**Calculated band gap and Young's modulus of crystals of four elements**

The 17 crystals of four elements below are listed with their band gap and Young's modulus, computed by r2SCAN in GPAW.

<table>
<tr><th>crystal</th><th>structure</th><th>band gap (eV)</th><th>Young's modulus (GPa)</th></tr>
<tr><td>AlGa2SbP2</td><td>P3m1</td><td>0.33</td><td>113.9</td></tr>
<tr><td>Mg2AlCuSe4</td><td>I-42m</td><td>1.93</td><td>58.5</td></tr>
<tr><td>AlCuHg2Se4</td><td>I-4</td><td>0.16</td><td>54.9</td></tr>
<tr><td>Al4SbAsP2</td><td>P-42m</td><td>0.95</td><td>110.6</td></tr>
<tr><td>AlGaIn2S6</td><td>R3</td><td>1.40</td><td>87.1</td></tr>
<tr><td>Be2GeSnP4</td><td>I-4</td><td>1.19</td><td>148.5</td></tr>
<tr><td>Ga3InSb3As</td><td>P3m1</td><td>0.00</td><td>76.6</td></tr>
<tr><td>Cd2SnPbP4</td><td>I-4</td><td>0.24</td><td>75.6</td></tr>
<tr><td>Ga3InAsP3</td><td>P3m1</td><td>1.14</td><td>115.6</td></tr>
<tr><td>LiCdPtSn</td><td>F-43m</td><td>0.00</td><td>79.4</td></tr>
<tr><td>ZnHgSeS</td><td>Pmm2</td><td>0.55</td><td>56.3</td></tr>
<tr><td>Cd4TeSeS2</td><td>P3m1</td><td>0.41</td><td>41.9</td></tr>
<tr><td>Ga2TeSeS</td><td>Cc</td><td>2.25</td><td>49.8</td></tr>
<tr><td>Al4Bi2SbAs</td><td>P-42m</td><td>0.80</td><td>79.3</td></tr>
<tr><td>ZnGeSbP</td><td>I2_12_12_1</td><td>0.37</td><td>100.2</td></tr>
<tr><td>Li2Zn2SbP</td><td>P-4m2</td><td>0.68</td><td>96.8</td></tr>
<tr><td>ZnCd3Te3S</td><td>Amm2</td><td>0.44</td><td>43.4</td></tr>
</table>

Be2GeSnP4 has the highest Young's modulus in the table, 148.5 GPa. The lowest is that of Cd4TeSeS2, 41.9 GPa. The Young's modulus does not follow the band gap in any consistent way here. Within the table, the 7 crystals that contain phosphorus show a mean Young's modulus of 108.7 GPa, compared with 62.7 GPa for those that do not.